For this report I calculated the formation energy, density and mean nearest-neighbour distance of 17 crystals of space group P-6m2, using PET-OMat-S in UPET 0.3.1, and the results are gathered in the table below. The column for mean atomic mass follows from the formula alone and did not need any calculation.

| crystal | formation energy (eV/atom) | density (g/cm³) | mean nearest-neighbour distance (Å) | mean atomic mass (u) |
|---|---|---|---|---|
| Co3Ru | 0.11 | 9.829 | 2.4880 | 69.47 |
| TiPd6Si3Ge3 | -0.30 | 7.864 | 2.5305 | 76.04 |
| Ru3Mo | 0.04 | 11.619 | 2.6815 | 99.79 |
| InAu4Ge | -0.01 | 14.057 | 2.8059 | 162.55 |
| Ag2AuSn | 0.04 | 11.048 | 2.9386 | 132.85 |
| InTlCo2Cu2 | 0.34 | 10.362 | 2.5489 | 94.03 |
| Ca2TeSe | -1.76 | 3.974 | 3.0813 | 71.68 |
| MgSc2C2 | 0.10 | 2.914 | 2.2031 | 27.65 |
| LaCuAg | -0.24 | 7.477 | 2.8512 | 103.44 |
| ZrRuN2 | -0.22 | 8.252 | 2.2235 | 55.08 |
| Al3InN4 | -0.81 | 4.531 | 1.9990 | 31.47 |
| TaCoN2 | -0.35 | 10.854 | 2.1661 | 66.97 |
| Ge2Pb | 0.22 | 6.466 | 2.6034 | 117.49 |
| IrRu5 | -0.02 | 13.899 | 2.6528 | 116.26 |
| Ni4SiGe | -0.38 | 8.145 | 2.3465 | 55.91 |
| CdZnS2 | -0.54 | 4.417 | 2.4577 | 60.48 |
| ScAlN2 | -1.45 | 3.473 | 2.0434 | 24.99 |

On the whole, crystals with a larger mean nearest-neighbour distance also have a higher mean atomic mass, although the pattern is not perfect. Ca2TeSe goes against this. Its mean nearest-neighbour distance is larger than that of Ge2Pb (3.0813 Å against 2.6034 Å), yet its mean atomic mass is lower (71.68 u against 117.49 u). The mean nearest-neighbour distance is largest for Ca2TeSe, at 3.0813 Å, and smallest for Al3InN4, at 1.9990 Å.